**Calculated volume per atom and formation energy for crystals of space group P-3m1 that contain selenium**

PBEsol calculations in VASP supply the volume per atom and formation energy for the 14 crystals of space group P-3m1 that contain selenium of this table.

```
crystal     volume per atom (Å³)  formation energy (eV/atom)
Hf2SeN2                     14.6                      -1.799
CaMn2Se3                    21.0                      -0.806
Pb3Se2S                     27.5                      -0.542
Cd6SeS5                     20.2                      -0.521
Sn3Se2S                     25.4                      -0.447
SnPb2TeSe2                  29.3                      -0.442
MnZnSe2                     18.7                      -0.333
Ge2SnSe3                    23.1                      -0.301
NaCu4Se4                    18.8                      -0.299
Ge6SeS5                     19.4                      -0.264
CoNiSe2                     14.4                      -0.262
Ge3Se2S                     20.7                      -0.245
CrFeSe2                     16.1                      -0.227
Hg3SeS2                     21.2                      -0.065
```

Of the crystals listed, Hg3SeS2 has the highest formation energy, at -0.065 eV/atom, and Hf2SeN2 the lowest, at -1.799 eV/atom. No clear link between the volume per atom and the formation energy appears in these data.

A near match in volume per atom (14.6 Å³ for Hf2SeN2, 14.4 Å³ for CoNiSe2) comes with a clear gap in formation energy (-1.799 eV/atom against -0.262 eV/atom). Down one group of the periodic table, the formation energy falls at every step: Ge3Se2S -0.245 eV/atom, Sn3Se2S -0.447 eV/atom, Pb3Se2S -0.542 eV/atom.